Data: volume per atom and shear modulus of 12 crystals of four elements, each value calculated in SIESTA with RPBE. The calculations leave open whether each of these crystals can be made. Some have so far only been described on paper.

```
crystal     structure  volume per atom (Å³)  shear modulus (GPa)
GaInBiAs         Pmm2                 33.16                 20.0
Cs2LiLaCl6      Fm-3m                 33.53                  8.3
MgZnCd2O4          Pm                 14.79                 27.7
BeCdSeS          P3m1                 22.17                 22.8
Cs2TaNbO6      P4/mmm                 14.50                108.3
Y2ScInN4         P2/m                 13.87                 97.2
Cs2NaLaCl6      Fm-3m                 36.26                  8.6
Cs2LaAgCl6      Fm-3m                 35.67                  6.1
TaNbAg2O6          R3                 12.96                 32.5
CsLaNF            R3m                 24.17                 21.1
CsRbPtCl6       F-43m                 32.09                  6.0
ZnCdSeS           R3m                 25.60                 17.9
```

Crystals with a higher shear modulus mostly have a smaller volume per atom. Cs2NaLaCl6 and CsRbPtCl6 run against this tendency. Cs2NaLaCl6 has the higher shear modulus, 8.6 GPa against 6.0 GPa, but its volume per atom, 36.26 Å³, is larger than the 32.09 Å³ of CsRbPtCl6.

In the table, Cs2TaNbO6 has the highest shear modulus, at 108.3 GPa, and CsRbPtCl6 has the lowest shear modulus, at 6.0 GPa. Averaged over the 4 crystals that contain chlorine, the shear modulus is 7.2 GPa. Averaged over the others, it is 43.4 GPa.